SevenNet-l3i5 calculations in SevenNet give the bulk modulus, elastic constant C11, shear modulus and mean nearest-neighbour distance of the 12 crystals of space group P4/mmm listed here.

| crystal | bulk modulus (GPa) | C11 (GPa) | shear modulus (GPa) | mean nearest-neighbour distance (Å) |
|---|---|---|---|---|
| Ag2ClF | 45.8 | 49 | 4.1 | 2.5774 |
| CsPbBrCl2 | 19.4 | 45 | 8.2 | 3.1348 |
| GeSnS2 | 59.6 | 96 | 27.8 | 2.8315 |
| ScAlAs2 | 82.2 | 126 | 29.5 | 2.7013 |
| Rb2Zr2O5 | 86.8 | 157 | 36.4 | 2.2673 |
| Mn2GaNiN | 108.8 | 389 | 63.2 | 2.0476 |
| MnNi6Pt | 189.6 | 252 | 73.4 | 2.4914 |
| Ba2TaRuO6 | 161.2 | 292 | 75.4 | 2.1741 |
| Ba2HfCrO6 | 153.5 | 255 | 80.0 | 2.1777 |
| Sc2TiAlO6 | 192.8 | 306 | 81.9 | 2.0109 |
| TaAlPb2O6 | 171.0 | 313 | 95.1 | 2.1106 |
| Co2Ni5Pt | 245.4 | 386 | 96.2 | 2.4994 |

- The shear modulus mostly rises with the bulk modulus: a higher bulk modulus tends to mean a higher shear modulus.
- MnNi6Pt and Ba2HfCrO6 run against this: MnNi6Pt has the higher bulk modulus (189.6 GPa against 153.5 GPa), yet its shear modulus is lower (73.4 GPa against 80.0 GPa).
- For the 3 crystals that contain nickel, the mean bulk modulus is 181.3 GPa. For the rest it is 108.0 GPa.
- Of all entries, Co2Ni5Pt has the highest bulk modulus (245.4 GPa) and CsPbBrCl2 the lowest (19.4 GPa).